The table below lists the calculated elastic constant C44, formation energy and Young's modulus of 10 crystals of space group I-42m. All values were obtained with PET-MAD-S 1.6 in UPET 0.3.1.

| crystal | C44 (GPa) | formation energy (eV/atom) | Young's modulus (GPa) |
|---|---|---|---|
| Na2CdSiS4 | 3.5 | -1.07 | 24.7 |
| Na2SrPbS4 | 8.2 | -1.21 | 29.4 |
| TiCu2HgTe4 | 17.1 | -0.32 | 35.1 |
| AlCd2AgSe4 | 23.2 | -0.76 | 44.6 |
| LiAlCd2Se4 | 27.2 | -1.02 | 47.8 |
| ScZn2CuS4 | 34.0 | -1.18 | 62.6 |
| Zn4Te3Se | 33.8 | -0.65 | 64.2 |
| Cu2ZnSnS4 | 41.5 | -0.60 | 76.8 |
| ZnCu2GeS4 | 46.6 | -0.59 | 85.6 |
| YAlIn2N4 | 86.2 | -0.83 | 137.0 |

- There is a general tendency for the elastic constant C44 to be higher in crystals whose Young's modulus is higher.
- Not every pair follows the rule. For Zn4Te3Se the Young's modulus is 64.2 GPa and for ScZn2CuS4 it is 62.6 GPa, yet the elastic constant C44 of Zn4Te3Se (33.8 GPa) is lower than that of ScZn2CuS4 (34.0 GPa).
- Among the entries, 3 contain cadmium. Their mean elastic constant C44 is 18.0 GPa, compared with 38.2 GPa for the rest.
- The elastic constant C44 ranges from 3.5 GPa for Na2CdSiS4 to 86.2 GPa for YAlIn2N4.